We calculated the mean nearest-neighbour distance and density of 9 crystals of space group Imm2 with SevenNet-0, using SevenNet 0.13.0. The results are shown in the table below. The mean atomic mass is given for reference. It follows from the formula and is not something the calculations produce.

\begin{tabular}{lrrr}
\hline
crystal & mean nearest-neighbour distance (Å) & density (g/cm³) & mean atomic mass (u) \\
\hline
GaIn4Sb4As & 2.75 & 5.4 & 109.10 \\
Si2Ge3Pb & 2.50 & 5.2 & 80.21 \\
Ag2GeTeS2 & 2.42 & 5.1 & 80.02 \\
Hf2TiCN2 & 2.21 & 10.9 & 74.15 \\
Nb3AsP2 & 2.54 & 6.8 & 69.26 \\
Al3As2P & 2.41 & 3.2 & 43.63 \\
Sc2AlIn2N5 & 2.20 & 6.0 & 41.66 \\
TiSi2SnO8 & 1.81 & 4.9 & 29.23 \\
P3N5 & 1.67 & 3.6 & 20.37 \\
\hline
\end{tabular}

The mean nearest-neighbour distance spans a range from 1.67 Å for P3N5 up to 2.75 Å for GaIn4Sb4As. These are the smallest and largest values in the table. Comparing any two crystals in the table, the one with the higher mean atomic mass will usually have the larger mean nearest-neighbour distance too. This is a general pattern rather than a rule without exceptions. We can see an exception when we compare Ag2GeTeS2 with Nb3AsP2. Ag2GeTeS2 has the higher mean atomic mass (80.02 u against 69.26 u), and yet its mean nearest-neighbour distance of 2.42 Å is smaller than the 2.54 Å of Nb3AsP2.